Substitution energy and change in volume per atom of arsenic-doped crystals that contain sulfur

Below are the substitution energy and change in volume per atom of 12 arsenic-doped crystals that contain sulfur. Each value comes from a MACE-MPA-0+D3(BJ) calculation carried out in MACE 0.3.16.

```
crystal    crystal structure                                                                defect  substitution energy (eV)  change in volume (%)
Li8S3O                 Pm-3m                                            As-doped, cell of 48 atoms                       3.7                  3.55
ZnS                      R3m                                            As-doped, cell of 24 atoms                       2.3                  1.09
WMoS4                  P-6m2                                            As-doped, cell of 24 atoms                       1.7                  0.81
Sn2SeS3                 P3m1                                            As-doped, cell of 36 atoms                       1.7                  0.69
Al8Se7S                 P3m1                                            As-doped, cell of 64 atoms                       1.7                  0.52
Hf2SeS3                 P3m1                                            As-doped, cell of 24 atoms                       2.5                  0.32
ZrHfSe3S3                 Pm                                            As-doped, cell of 32 atoms                       1.9                  0.06
Sb2S3                   R-3m  As-doped, −0.5% biaxial strain in the (0001) plane, cell of 35 atoms                       1.1                 −0.06
WMoSe2S2                  Pm                                            As-doped, cell of 24 atoms                       1.1                 −0.88
BiSb3Te5S                R3m                                            As-doped, cell of 40 atoms                       0.5                 −0.91
HfSnSe3S                P3m1                                            As-doped, cell of 24 atoms                       1.8                 −1.34
WMoTe2S2                P3m1                                            As-doped, cell of 24 atoms                      −0.2                 −1.51
```

The highest substitution energy belongs to As-doped Li8S3O (3.7 eV) and the lowest to As-doped WMoTe2S2 (−0.2 eV). On the whole, the substitution energy is higher where the change in volume per atom is larger, although the rule is not strict.

One exception is As-doped WMoS4, which has a larger change in volume per atom than As-doped Hf2SeS3 (0.81 % against 0.32 %) but a lower substitution energy (1.7 eV against 2.5 eV). The mean substitution energy is 0.9 eV for the 3 crystals that contain molybdenum and 1.9 eV for those that do not. Here the defects carry no charge, and the energies refer to exchanging atoms with the pure elements.